Calculated maximum atomic spin moment, elastic constant C12 and degree of spin polarisation near the Fermi level of crystals of the CsCl type

Below are 7 crystals of the CsCl type. For each, maximum atomic spin moment, elastic constant C12 and degree of spin polarisation near the Fermi level were calculated with r2SCAN, using VASP.

\begin{tabular}{lrrr}
\hline
crystal & max. spin moment of an atom (μB) & C12 (GPa) & degree of spin polarisation (\%) \\
\hline
TiCu & 0.666 & 121.85 & 11.4 \\
CoSn & 1.093 & 96.67 & 40.5 \\
TiCo & 1.379 & 104.00 & 65.8 \\
HfCo & 1.416 & 93.22 & 63.5 \\
MnCo & 3.084 & 144.57 & 81.8 \\
FeRh & 3.375 & 174.75 & 80.7 \\
MnPt & 4.109 & 229.21 & 31.5 \\
\hline
\end{tabular}

MnPt has the highest elastic constant C12 in the table, 229.21 GPa. The lowest elastic constant C12 belongs to HfCo, with 93.22 GPa. Crystals with a larger maximum atomic spin moment mostly have a higher elastic constant C12 as well.

HfCo does not follow this. Its maximum atomic spin moment is larger than that of TiCu, 1.416 μB against 0.666 μB. Yet its elastic constant C12 is lower: 93.22 GPa against 121.85 GPa. Split the table by whether the crystals contain cobalt. The 4 that do have a mean elastic constant C12 of 109.61 GPa. The others have a mean of 175.27 GPa.